**Table of density of states near the Fermi level, work function and surface energy for films with (010) faces**

The calculations used PBEsol as implemented in Quantum ESPRESSO 7.5. They were carried out for 6 films with (010) faces. The table gives the resulting density of states near the Fermi level, work function and surface energy.

| crystal | crystal structure | film | DOS within 0.2 eV of the Fermi level (states/eV per atom) | work function (eV) | surface energy (J/m²) |
|---|---|---|---|---|---|
| NiAs2(010) | Pnnm | 8.6 Å | 0.47 | 4.9 | 1.1 |
| WMoO5(010) | Amm2 | 9.3 Å | 0.31 | 4.0 | 0.9 |
| CaSb2(010) | Cmcm | 4.3 Å | 0.84 | 3.9 | 0.6 |
| YPt(010) | Pnma | 6.7 Å | 0.56 | 3.8 | 1.5 |
| ZrTiN2(010) | C2/m | 14.0 Å | 0.39 | 2.8 | 2.7 |
| ZrHf2Ti2N5(010) | Imm2 | 6.6 Å | 0.39 | 2.4 | 1.5 |

The work function ranges from 2.4 eV for ZrHf2Ti2N5(010) to 4.9 eV for NiAs2(010). The surface energy and the work function tend to move in opposite directions. This holds for most entries. NiAs2(010) does not fit this pattern when set beside CaSb2(010). Its surface energy is higher, 1.1 J/m² against 0.6 J/m². Its work function is larger, 4.9 eV against 3.9 eV.